**The mean nearest-neighbour distance and minimum optical phonon frequency of crystals of three elements**

The table below gives the mean nearest-neighbour distance and minimum optical phonon frequency of 10 crystals of three elements, calculated with PBE+D3 in CP2K. Unlike the other values, the mean atomic mass is fixed by the formula and was not calculated.

```
crystal   structure  mean nearest-neighbour distance (Å)  min. optical phonon at Γ (cm⁻¹)  mean atomic mass (u)
Li7Cu2N3       R-3m                               1.9719                           -200.7                  18.1
Al2AsP         P3m1                               2.4026                             87.3                  40.0
GaIn3P4       P-43m                               2.4655                            -61.7                  67.3
SnSeS          P2/m                               2.6657                             65.1                  76.6
In3AsP2        P3m1                               2.5853                             40.2                  80.2
ZnSnBr6          R3                               2.6471                             63.1                  82.9
Sb2TeSe2       R-3m                               2.9111                             56.4                 105.8
GaInSb2        P3m1                               2.7386                             60.3                 107.0
BiSbTe3         R3m                               3.0942                             46.3                 142.7
Hg3Te2S        P3m1                               2.7067                             12.9                 148.2
```

At 3.0942 Å, the mean nearest-neighbour distance of BiSbTe3 is the largest in the table. The mean nearest-neighbour distance of Li7Cu2N3, at 1.9719 Å, is the smallest. The mean nearest-neighbour distances and mean atomic masses broadly rise together: crystals with a larger mean nearest-neighbour distance mostly show a higher mean atomic mass. Sb2TeSe2 is an exception: its mean nearest-neighbour distance is larger than that of Hg3Te2S (2.9111 Å against 2.7067 Å), yet its mean atomic mass is lower (105.8 u against 148.2 u).

Imaginary phonon frequencies are recorded in the table as negative numbers. Any such value means that the structure is not stable in this form.